# Point defects in crystals that contain lead: defect formation energy, outward shift of the neighbours and maximum shift of a host atom

Below are the defect formation energy, outward shift of the neighbours and maximum shift of a host atom of 7 point defects in crystals that contain lead. They were calculated, not measured. The method was SevenNet-0+D3(BJ), and the program was SevenNet.

\begin{tabular}{lrrrrr}
\hline
crystal & crystal structure & defect & defect formation energy (eV) & mean outward shift of neighbours (Å) & max. shift of a host atom (Å) \\
\hline
BaHf2PbO6 & Pmm2 & Hf vacancy, cell of 29 atoms & 14.6 & 0.13 & 1.003 \\
BaSn2PbO6 & Amm2 & Sn vacancy, cell of 29 atoms & 7.3 & 0.19 & 0.927 \\
PbTiO3 & P4mm & O vacancy (next to 2 Ti), cell of 29 atoms & 5.1 & 0.11 & 0.169 \\
PbI2 & P6\_3mc & Pb vacancy (site 1 of 2), cell of 35 atoms & 2.4 & -0.10 & 0.148 \\
Si2PbC3 & P6\_3mc & C vacancy (next to 4 Si), cell of 35 atoms & 2.1 & 0.13 & 0.186 \\
MgPbO2 & P4mm & Pb vacancy, cell of 31 atoms & 3.0 & 0.59 & 1.119 \\
ZrTiPb2O6 & Amm2 & O vacancy (next to 2 Zr), cell of 29 atoms & 5.2 & -0.04 & 0.144 \\
\hline
\end{tabular}

The defect formation energy ranges from 2.1 eV for the C vacancy in Si2PbC3 to 14.6 eV for the Hf vacancy in BaHf2PbO6. The defect formation energy and the maximum shift of a host atom show no clear relation in this table.